**Elastic constant C11, elastic constant C44 and lattice parameter a computed for crystals of space group Im-3m that contain ruthenium**

The table below lists the elastic constant C11, elastic constant C44 and lattice parameter a of 8 crystals of space group Im-3m that contain ruthenium, all calculated with SevenNet-l3i5 in SevenNet 0.13.0.

| crystal | C11 (GPa) | C44 (GPa) | a (Å) |
|---|---|---|---|
| RuW7 | 415.8 | 108.7 | 6.36 |
| Ti3Ru5 | 336.1 | 70.3 | 6.15 |
| Ni3Ru5 | 250.2 | 145.3 | 5.88 |
| Cu3Ru5 | 224.1 | 125.2 | 5.98 |
| Rh3Ru5 | 214.7 | 145.7 | 6.07 |
| Ni7Ru | 192.4 | 144.2 | 5.63 |
| Fe7Ru | 163.6 | 113.7 | 5.71 |
| Co7Ru | 145.5 | 168.0 | 5.62 |

RuW7 has the largest lattice parameter a in the table, at 6.36 Å. The smallest lattice parameter a belongs to Co7Ru, at 5.62 Å. On the whole, the lattice parameter a goes up with the elastic constant C11: where the elastic constant C11 is higher, the lattice parameter a is mostly larger too. An example that does not fit is Ni3Ru5, whose elastic constant C11 of 250.2 GPa is higher than the 214.7 GPa of Rh3Ru5, while its lattice parameter a, at 5.88 Å, is smaller than the 6.07 Å of Rh3Ru5.